# Computed bulk modulus and band gap of crystals that contain tellurium

This table covers 8 crystals that contain tellurium. The bulk modulus and band gap shown for each were calculated with PBEsol, with VASP as the code.

```
crystal     structure  bulk modulus (GPa)  band gap (eV)
KTeCN            Pbcm                  14           2.64
NaAlCd2Te4      I-42m                  34           1.15
Y2Tl2Te3S          Cm                  36           0.77
CdPb3Te4        Pm-3m                  47           0.00
Zn6Te5Se           Cm                  53           1.05
Sn3TeSeS         P3m1                  54           0.00
AuGe2SbTe5       P3m1                  62           0.00
SnTeO4           Cmmm                 172           0.58
```

As a rule of thumb for this table, the larger the band gap, the lower the bulk modulus, although the trend is not strict. The trend does not hold for SnTeO4 and CdPb3Te4. The band gap is 0.58 eV for SnTeO4 and 0.00 eV for CdPb3Te4, while the bulk modulus is 172 GPa for SnTeO4, which is higher than the 47 GPa of CdPb3Te4.

Measured band gaps are usually larger than those calculated with PBEsol.